For each of 14 crystals that contain sulfur, the table gives volume per atom and density. These are PBE+D3(BJ) results obtained with VASP.

```
crystal      structure  volume per atom (Å³)  density (g/cm³)
Mo2SeS3          P-3m1                 17.86             5.69
W2SeS3          Pmc2_1                 18.05             8.32
VMo2SnS8         P-6m2                 18.17             4.71
TiPtS4            C2/m                 18.31             5.61
W5Se4S6             Cm                 18.38             8.60
Fe4Te3S           Pmm2                 19.20             6.90
Nb2W2Se5S3        P3m1                 19.56             7.39
Hf2Pt3Se8S2      P-3m1                 21.55             8.41
TiSnSe2S2         C2/m                 22.16             4.85
TaSn2Se2S4       P-3m1                 22.20             5.86
SnS2            rutile                 23.35             4.33
Sn4Se7S           P3m1                 23.97             6.12
BiSbS2            P3m1                 26.09             6.28
Bi4Se5S             Pm                 27.80             7.54
```

Density and volume per atom show no clear relation in this table. For each crystal, density is the mean atomic mass divided by the volume per atom. In u and Å³, this ratio multiplied by 1.6605 is in g/cm³. Of the crystals listed, W5Se4S6 has the highest density and SnS2 the lowest. Crystals that contain tungsten (3 of them) average 8.10 g/cm³ in density. The remaining crystals average 6.03 g/cm³.